Quantum ESPRESSO calculations with PBE gave the band gaps of the 11 crystals that contain oxygen set out in the table. The crystal structures had been relaxed beforehand with PBEsol. The mean atomic mass is not a calculated result. It follows directly from the formula. With PBE, calculated band gaps generally come out smaller than measured.

| crystal | mean atomic mass (u) | band gap (eV) |
|---|---|---|
| SrHg2CO (P3m1) | 103.4 | 0.000 |
| BaSrRhO4 (I4mm) | 56.0 | 0.000 |
| MgCd3O4 (Pm-3m) | 53.2 | 0.000 |
| SrRu2PbO6 (Imm2) | 59.3 | 0.000 |
| VWO4 (Cmmm) | 49.8 | 0.000 |
| ZrHf2TiO8 (R3m) | 52.0 | 1.996 |
| Ba2TeSeO6 (Pm) | 57.7 | 3.133 |
| LiTaO3 (R-3c) | 47.2 | 3.384 |
| HfGeO4 (P2/c) | 52.5 | 3.539 |
| Ti3SnO8 (P3m1) | 32.5 | 3.601 |
| ZrTi2O6 (C222) | 31.4 | 3.757 |

Averaged over the 3 crystals that contain strontium, the band gap is 0.000 eV. For the remainder the average is 2.426 eV. There is a general tendency in the table for a larger band gap to go with a lower mean atomic mass, although it does not hold for every pair. It does not hold for Ba2TeSeO6 against VWO4: band gap 3.133 eV against 0.000 eV, but mean atomic mass 57.7 u against 49.8 u, so the mean atomic mass of Ba2TeSeO6 is higher.